# Computed minimum direct gap and mean nearest-neighbour distance for crystals of space group Pm-3m

The minimum direct gap and mean nearest-neighbour distance of the 8 crystals of space group Pm-3m in the following table are calculated values, obtained with LAK as implemented in VASP. The mean atomic mass listed in the table is not a result of the calculations but follows directly from the chemical formula.

\begin{tabular}{lrrr}
\hline
crystal & minimum direct gap (eV) & mean atomic mass (u) & mean nearest-neighbour distance (Å) \\
\hline
BaB6 & 0.25 & 29 & 1.97 \\
Sr3BiN & 0.42 & 97 & 2.86 \\
Ca3BiN & 0.52 & 69 & 2.67 \\
Sr3SbN & 0.53 & 80 & 2.83 \\
ScGa3N4 & 0.82 & 39 & 2.17 \\
Ba4TeSe3 & 2.38 & 114 & 3.42 \\
Ba4Se3S & 2.58 & 102 & 3.33 \\
Mg3CdO4 & 4.02 & 31 & 2.21 \\
\hline
\end{tabular}

The mean atomic mass and the mean nearest-neighbour distance tend to rise together: where the mean atomic mass is higher, the mean nearest-neighbour distance is mostly larger too. The tendency does not hold for every pair. ScGa3N4 has the higher mean atomic mass (39 u against 31 u for Mg3CdO4), yet its mean nearest-neighbour distance of 2.17 Å is smaller than that of Mg3CdO4, at 2.21 Å. Among the entries, Ba4TeSe3 has the largest mean nearest-neighbour distance at 3.42 Å, while BaB6 has the smallest, at 1.97 Å.